**Minimum direct gap, surface energy and electron affinity calculated for films with (110) faces that contain nitrogen**

The table contains 14 films with (110) faces that contain nitrogen together with their minimum direct gap, surface energy and electron affinity, which were calculated with PBEsol in Quantum ESPRESSO.

```
crystal         crystal structure    film  minimum direct gap (eV)  surface energy (J/m²)  electron affinity (eV)
Sc2InN3(110)               I4/mmm   9.1 Å                      1.2                    1.1                   2.951
NaPN2(110)                  I-42d   7.0 Å                      3.0                    1.5                   2.323
TaNO(110)                  P2_1/c   3.5 Å                      1.8                    1.5                   4.045
InAlN2(110)                 I-42d   5.0 Å                      0.8                    2.0                   4.389
Li4PC2N3(110)                Amm2   6.0 Å                      3.0                    0.2                   1.704
Sc3Ga2N5(110)              I4/mmm   6.6 Å                      0.8                    1.1                   3.148
AlN(110)              zinc blende   9.3 Å                      2.9                    2.4                   3.109
Sc2AlGaN4(110)             P4/mmm   4.3 Å                      0.5                    1.1                   3.263
Ca2AuN(110)                  Cmcm   3.4 Å                      0.7                    0.9                   2.069
YScInN3(110)                 I4mm   9.3 Å                      0.9                    1.0                   2.848
Sc4AlN5(110)               I4/mmm   8.8 Å                      0.3                    1.2                   3.271
YSc4N5(110)                  I4/m  10.2 Å                      0.5                    2.0                   3.432
LaTaN2O(110)                 Fmmm  11.2 Å                      1.2                    1.3                   3.617
BN(110)               zinc blende  12.7 Å                      2.9                    3.2                   4.284
```

The surface energy ranged from 0.2 J/m² for Li4PC2N3(110) to 3.2 J/m² for BN(110). When the crystals were compared, those with a larger electron affinity mostly also had a higher surface energy.

This did not hold for LaTaN2O(110) and AlN(110). The electron affinity of LaTaN2O(110) was larger, 3.617 eV against 3.109 eV, yet its surface energy was lower, 1.3 J/m² against 2.4 J/m². Sc2AlGaN4(110) and NaPN2(110) likewise went against the tendency. In our results Sc2AlGaN4(110) showed the larger electron affinity (3.263 eV versus 2.323 eV) together with a lower surface energy (1.1 J/m² versus 1.5 J/m²). Sc3Ga2N5(110) (3.148 eV) and AlN(110) (3.109 eV) were nearly matched in electron affinity, but not in surface energy, where Sc3Ga2N5(110) had 1.1 J/m² and AlN(110) had 2.4 J/m².